Calculated density, volume per atom and formation energy of crystals that contain titanium

The following table reports calculated density, volume per atom and formation energy for 7 crystals that contain titanium, obtained with r2SCAN+D3(BJ) in VASP. The mean atomic mass listed in the table is not a calculated quantity but follows directly from the chemical formula.

| crystal | structure | density (g/cm³) | volume per atom (Å³) | mean atomic mass (u) | formation energy (eV/atom) |
|---|---|---|---|---|---|
| TiMoTe4 | Pmn2_1 | 7.087 | 25.548 | 109.0 | -0.45 |
| Ti2WMoSe8 | P-6m2 | 6.567 | 21.224 | 83.9 | -0.91 |
| TiMoSe4 | P-6m2 | 6.000 | 21.205 | 76.6 | -0.94 |
| HfTiVTe2S4 | Cm | 5.312 | 22.949 | 73.4 | -1.23 |
| TiSb2O6F2 | P-3m1 | 4.730 | 13.575 | 38.7 | -1.96 |
| ZrTiP2Cl2 | Pm | 3.421 | 22.003 | 45.3 | -1.25 |
| Ti2CS2 | I4/mmm | 3.270 | 17.456 | 34.4 | -0.95 |

In general, the mean atomic mass increases with the volume per atom, so that a larger volume per atom mostly goes along with a higher mean atomic mass. This trend is not without exceptions. HfTiVTe2S4 has a larger volume per atom than Ti2WMoSe8 (22.949 Å³ against 21.224 Å³), yet its mean atomic mass is lower (73.4 u against 83.9 u).